**Maximum atomic spin moment and lattice parameter c of crystals of space group R-3 that contain chlorine**

Each row of the table is one of 6 crystals of space group R-3 that contain chlorine. The columns give the maximum atomic spin moment and lattice parameter c. These are results of r2SCAN+rVV10 calculations in VASP.

| crystal | max. spin moment of an atom (μB) | c (Å) |
|---|---|---|
| TiCl3 | 0.86 | 17.426 |
| ReCl6 | 0.93 | 16.242 |
| VCl3 | 1.87 | 17.164 |
| CrCl3 | 2.96 | 17.149 |
| MnCl3 | 3.88 | 17.014 |
| FeCl3 | 3.99 | 17.290 |

The lattice parameter c ranges from 16.242 Å for ReCl6 to 17.426 Å for TiCl3. There is no clear link between the maximum atomic spin moment and the lattice parameter c in this set.